### Results for crystals that contain aluminium: density of states near the Fermi level and volume per atom

The table lists the density of states near the Fermi level and volume per atom of 6 crystals that contain aluminium, calculated with LDA in the unnamed code. The column for mean atomic mass is derived from the formula alone.

| crystal | DOS within 0.2 eV of the Fermi level (states/eV per atom) | mean atomic mass (u) | volume per atom (Å³) |
|---|---|---|---|
| Ti2AlC (P6_3/mmc) | 0.328 | 33.7 | 13.3 |
| Al2IN (P-6m2) | 0.158 | 48.7 | 19.9 |
| Al2Ni5Cu (I4/mmm) | 0.716 | 51.4 | 10.7 |
| TiTaAl4 (Amm2) | 0.407 | 56.1 | 15.2 |
| Al6CuIrMo (I4mm) | 0.407 | 57.1 | 16.5 |
| HfAl3 (I4/mmm) | 0.282 | 64.9 | 16.3 |

Of all entries, the density of states near the Fermi level is highest for Al2Ni5Cu, at 0.716 states/eV per atom, and lowest for Al2IN, at 0.158 states/eV per atom. Where the volume per atom is larger, the density of states near the Fermi level is usually lower. Al6CuIrMo has a larger volume per atom than Ti2AlC, 16.5 Å³ against 13.3 Å³, but a higher density of states near the Fermi level, 0.407 states/eV per atom against 0.328 states/eV per atom. This runs against the trend.